### Crystals of space group P2/c that contain oxygen and their calculated mean nearest-neighbour distance, lattice parameter c and density

The table below lists the mean nearest-neighbour distance, lattice parameter c and density of 13 crystals of space group P2/c that contain oxygen, all of which were calculated with MACE-MPA-0 in MACE.

```
crystal	mean nearest-neighbour distance (Å)	c (Å)	density (g/cm³)
ScNbO4	1.9660	5.154	4.630
NbFeO4	1.9600	5.076	5.158
Na3BiO4	2.2240	5.751	5.171
SiGeO4	1.8011	4.669	5.248
YNbO4	1.9945	5.392	5.344
LaNbO4	2.0149	5.570	5.791
ZrHfO4	2.0777	6.071	6.313
VWO4	1.9925	5.209	7.233
InAgW2O8	1.9486	5.194	7.438
ZnWO4	1.9197	5.061	7.472
NiWO4	1.9186	5.042	7.516
ZnOsO4	1.9117	5.067	7.827
GdTaO4	1.9982	5.386	8.551
```

The mean nearest-neighbour distance spans a range from 1.8011 Å for SiGeO4 up to 2.2240 Å for Na3BiO4. A general tendency emerges from the data, in that a larger mean nearest-neighbour distance is usually found in crystals with a larger lattice parameter c.

Not all crystals follow the trend, as YNbO4 and GdTaO4 show. The lattice parameter c is larger for YNbO4 (5.392 Å versus 5.386 Å), but the mean nearest-neighbour distance of YNbO4, 1.9945 Å, is smaller than that of GdTaO4, 1.9982 Å. The series ScNbO4 1.9660 Å, YNbO4 1.9945 Å, LaNbO4 2.0149 Å differs only in one element, which moves down a group of the periodic table, and the mean nearest-neighbour distance grows with every step.